Data on crystals of space group P312: formation energy, elastic constant C12 and lattice parameter a

The values in this table are calculated formation energy, elastic constant C12 and lattice parameter a for 14 crystals of space group P312, obtained with PET-OMat-S as implemented in UPET 0.3.1.

| crystal | formation energy (eV/atom) | C12 (GPa) | a (Å) |
|---|---|---|---|
| Al10NiW | -0.106 | 74.03 | 4.880 |
| TaAl10Fe | -0.127 | 59.98 | 4.890 |
| Al10WMo | -0.193 | 73.86 | 4.891 |
| TaMnAl10 | -0.145 | 52.42 | 4.895 |
| TaAl10Re | -0.193 | 54.86 | 4.912 |
| NbAl10Mo | -0.229 | 47.41 | 4.934 |
| TiAl10W | -0.178 | 56.10 | 4.934 |
| TiMoN2 | -1.009 | 164.86 | 4.957 |
| TiNbAl10 | -0.205 | 61.47 | 4.981 |
| TaNbAl10 | -0.195 | 53.91 | 4.983 |
| HfMoN2 | -0.956 | 179.51 | 5.134 |
| ZrMoN2 | -0.918 | 180.20 | 5.160 |
| Li2FeP2Te6 | -0.208 | 19.55 | 6.832 |
| CaSnPbCl6 | -1.686 | 25.31 | 7.203 |

Across the table, the lattice parameter a tends to be smaller in crystals whose formation energy is higher. Compare Li2FeP2Te6 and TiMoN2: the formation energy is -0.208 eV/atom for Li2FeP2Te6 and -1.009 eV/atom for TiMoN2, while the lattice parameter a is 6.832 Å and 4.957 Å. So the crystal with the higher formation energy here has the larger lattice parameter a. The same holds for TaNbAl10 and NbAl10Mo: although the formation energy of TaNbAl10 is higher, at -0.195 eV/atom against -0.229 eV/atom for NbAl10Mo, the lattice parameter a of TaNbAl10 is larger, at 4.983 Å against 4.934 Å. Splitting the table gives a mean formation energy of -0.175 eV/atom for the 9 crystals that contain aluminium and -0.955 eV/atom for all others. The formation energy is highest for Al10NiW (-0.106 eV/atom) and lowest for CaSnPbCl6 (-1.686 eV/atom).